Entries: 18 crystals that contain zinc. Columns: band gap and formation energy, as calculated with PBEsol in Quantum ESPRESSO.

| crystal | structure | band gap (eV) | formation energy (eV/atom) |
|---|---|---|---|
| MgZn2Ag | Heusler | 0.0 | −0.0680 |
| ZnNiPt2 | P4/mmm | 0.0 | −0.3049 |
| Zn2Cd2SO3 | P4/mmm | 0.0 | −0.8935 |
| ZnPb3S4 | Pm-3m | 0.0 | −0.4260 |
| Zn4TeSe2S | P-42m | 1.0 | −0.6030 |
| ZnAl2O4 | spinel | 4.0 | −2.7015 |
| Mg3ZnS4 | C2/m | 1.7 | −1.2509 |
| MgZnCd2Te4 | P222_1 | 1.1 | −0.4801 |
| ZnHg2PbTe4 | R3m | 0.2 | −0.1490 |
| Zn2CdS3 | Imm2 | 1.6 | −0.7506 |
| Sc3ZnC | Pm-3m | 0.0 | −0.4411 |
| Zn3CdTe4 | P-43m | 1.0 | −0.3753 |
| CaMnZn2 | P4/nmm | 0.0 | 0.1786 |
| ZnBe2Cu3 | P-3m1 | 0.0 | −0.0747 |
| ZnCoS2 | Cm | 0.0 | −0.4591 |
| MgZnO2 | Ima2 | 1.8 | −2.0618 |
| Zn3NCl3 | Pm-3m | 0.0 | −0.3514 |
| Zn2Sn2C3 | R3m | 0.0 | 0.8812 |

Crystals with a larger band gap mostly have a lower formation energy. Not every pair follows this. For Zn3CdTe4 the band gap is 1.0 eV, for Zn2Cd2SO3 it is 0.0 eV, yet the formation energy of Zn3CdTe4, at −0.3753 eV/atom, is higher than the −0.8935 eV/atom of Zn2Cd2SO3.

A further exception: ZnHg2PbTe4 has the larger band gap (0.2 eV against 0.0 eV), yet its formation energy is higher than that of ZnCoS2 (−0.1490 eV/atom against −0.4591 eV/atom). The formation energy spans −2.7015 eV/atom (ZnAl2O4) to 0.8812 eV/atom (Zn2Sn2C3).

With PBEsol, expect band gaps somewhat smaller than the measured ones. Caveat: the calculations say nothing on whether all these crystals can be made, and some are paper crystals only.